Crystals that contain tin: minimum direct gaps

The table below gives the minimum direct gaps of 8 crystals that contain tin, which I calculated with rSCAN in VASP 6.6.1. All structures used here had first been relaxed with PBEsol. Note on the table: the mean atomic mass is taken from the formula and is not a calculated quantity.

| crystal | minimum direct gap (eV) | mean atomic mass (u) |
|---|---|---|
| CaZrSnPbO6 (F-43m) | 3.812 | 55.3 |
| Sr2TiSnO6 (Fm-3m) | 3.558 | 43.8 |
| Cs2SnCl6 (Fm-3m) | 3.123 | 66.4 |
| WSnO5 (I4mm) | 2.755 | 54.6 |
| SnO2 (P6_222) | 2.655 | 50.2 |
| SnPb6Te7 (R-3) | 0.783 | 161.1 |
| Si3Sn (P-4m2) | 0.676 | 50.7 |
| Sn2CO2 (I-4m2) | 0.639 | 56.3 |

Of all entries, CaZrSnPbO6 shows the largest minimum direct gap (3.812 eV) and Sn2CO2 the smallest (0.639 eV). There is no evident tendency linking mean atomic mass and minimum direct gap among these entries. SnO2 and Si3Sn have nearly the same mean atomic mass (50.2 u and 50.7 u) but clearly different minimum direct gap (2.655 eV and 0.676 eV).